For 17 films with (100) faces we calculated the ionisation energy, minimum direct gap and electron affinity with PBE in GPAW, and the table collects the results. The geometry of each crystal comes from an earlier relaxation with PBEsol.

```
crystal            crystal structure                     film  ionisation energy (eV)  minimum direct gap (eV)  electron affinity (eV)
In3SbP2(100)                   I-4m2                   10.8 Å                    4.56                      0.6                   3.914
SiGeSn(100)                     Imm2          6.2 Å, H-capped                    4.62                      1.2                   3.374
Al4GaSb5(100)                   Imm2                    8.7 Å                    4.63                      0.7                   3.904
Te8Se(100)                        C2                   11.1 Å                    4.75                      0.6                   4.153
IrSbTe(100)                   Pca2_1                   16.0 Å                    4.79                      0.4                   4.535
AlGa2P2N(100)                   Imm2                    3.6 Å                    5.19                      1.1                   4.063
Al3In2P5(100)                   Imm2                    8.0 Å                    5.60                      1.4                   4.165
GaAlP2(100)                   Pmn2_1                    5.8 Å                    5.62                      1.5                   4.433
Al2GaN3(100)                  Cmc2_1                   14.1 Å                    5.88                      2.8                   3.033
Al2Ga2P2NCl3(100)                  –   10 Å, N at the surface                    6.50                      2.2                   4.301
AlGa2InO6(100)                     –  12 Å, In at the surface                    6.57                      2.4                   4.131
SnO2(100)                          –   11 Å, O at the surface                    7.24                      1.3                   6.394
ZrHfO4(100)                     P2_1                    5.0 Å                    7.40                      3.5                   3.953
CdSO4(100)                    Pmn2_1                   13.0 Å                    7.46                      3.3                   4.537
HfTiO4(100)                       C2                    9.7 Å                    7.63                      3.1                   4.506
TiO2(100)                   P4_2/mnm                    9.2 Å                    7.68                      2.5                   5.200
CsScF4(100)                    I-4m2                    4.1 Å                    7.75                      6.1                   1.702
```

In general, a larger minimum direct gap comes with a higher ionisation energy in this table, with some exceptions. Not every pair fits. For SiGeSn(100) the minimum direct gap is 1.2 eV and for IrSbTe(100) it is 0.4 eV, so SiGeSn(100) is ahead there. Its ionisation energy, however, is lower: 4.62 eV for SiGeSn(100), 4.79 eV for IrSbTe(100).